## Table of distance to the site's neighbours, change in volume per atom and substitution energy, mercury-doped crystals that contain antimony

The table lists distance to the site's neighbours, change in volume per atom and substitution energy for 8 mercury-doped crystals that contain antimony. All values were calculated with PET-MAD-S 1.6 in UPET 0.3.1.

| crystal | crystal structure | defect | mean distance to neighbours (Å) | change in volume (%) | substitution energy (eV) |
|---|---|---|---|---|---|
| ScGaInSb3 | I4mm | Hg-doped, cell of 30 atoms | 2.9526 | -0.3 | 0.7 |
| AlGa2In2Sb5 | Cm | Hg-doped, cell of 30 atoms | 2.7847 | -0.4 | 0.8 |
| Ga4InSb5 | R3m | Hg-doped, cell of 30 atoms | 2.7713 | 0.9 | 0.8 |
| GaInSb2 | R3m | Hg-doped, cell of 28 atoms | 2.7639 | -0.5 | 0.8 |
| AlGaIn2Sb4 | P3m1 | Hg-doped, cell of 32 atoms | 2.7651 | -0.4 | 0.8 |
| GaIn2SbAs2 | P3m1 | Hg-doped, cell of 24 atoms | 2.6537 | -0.5 | 1.0 |
| In6SbP5 | Pm | Hg-doped, cell of 24 atoms | 2.5537 | -0.5 | 1.2 |
| AlGa3SbAs3 | Amm2 | Hg-doped, cell of 32 atoms | 2.6228 | 1.0 | 1.3 |

The distance to the site's neighbours is largest for Hg-doped ScGaInSb3 (2.9526 Å) and smallest for Hg-doped In6SbP5 (2.5537 Å). Sorted by distance to the site's neighbours, the crystals show a mostly falling substitution energy. A crystal with a larger distance to the site's neighbours usually has a lower substitution energy. Compare Hg-doped AlGa3SbAs3 and Hg-doped In6SbP5. For Hg-doped AlGa3SbAs3, the distance to the site's neighbours is 2.6228 Å, for Hg-doped In6SbP5 it is 2.5537 Å. So the distance to the site's neighbours of Hg-doped AlGa3SbAs3 is larger. But the substitution energy of Hg-doped AlGa3SbAs3, 1.3 eV, is higher than that of Hg-doped In6SbP5, 1.2 eV.

Defect energies are given for neutral defects. Atoms are exchanged with the pure elements.